# Calculated substitution energy and gap between filled and empty levels for phosphorus-doped crystals that contain nitrogen

Calculated substitution energy and gap between filled and empty levels are given for 11 phosphorus-doped crystals that contain nitrogen. The calculations were done with r2SCAN in VASP.

| crystal | crystal structure | defect | substitution energy (eV) | gap between filled and empty levels (eV) |
|---|---|---|---|---|
| KCSN | Pbcm | P-doped, cell of 32 atoms | 1.80 | 3.07 |
| AlGa7N8 | Cm | P-doped, cell of 48 atoms | 2.45 | 2.37 |
| ScAlGa4N6 | Cm | P-doped, cell of 36 atoms | 3.82 | 2.24 |
| GaN | zinc blende | P-doped, cell of 54 atoms | 2.46 | 1.72 |
| MnCN2 | R-3m | P-doped, cell of 32 atoms | 2.44 | 1.46 |
| CdSiN2 | Pna2_1 | P-doped, cell of 32 atoms | 2.29 | 1.45 |
| AlGa3In2N6 | P3m1 | P-doped, cell of 48 atoms | 1.87 | 0.79 |
| InAlN2 | Cm | P-doped, cell of 32 atoms | 2.28 | 0.53 |
| GaInN2 | Cm | P-doped, cell of 36 atoms | 1.51 | 0.49 |
| Zn3N2 | Ia-3 | P-doped, cell of 40 atoms | 0.10 | 0.18 |
| InN | zinc blende | P-doped, cell of 32 atoms | 0.49 | 0.00 |

Crystals with a higher substitution energy mostly have a larger gap between filled and empty levels as well. This is a tendency, not a strict rule. P-doped MnCN2 is an exception. Its substitution energy is higher than that of P-doped KCSN (2.44 eV against 1.80 eV). Yet its gap between filled and empty levels, 1.46 eV, is smaller than that of P-doped KCSN, 3.07 eV. At the top of the range in gap between filled and empty levels stands P-doped KCSN, with 3.07 eV. At the bottom stands P-doped InN, with 0.00 eV. The crystals that contain indium number 4. A mean gap between filled and empty levels of 0.45 eV is found for them, against 1.78 eV for the rest. All defects are taken as neutral, and their energies refer to atoms exchanged with the pure elements.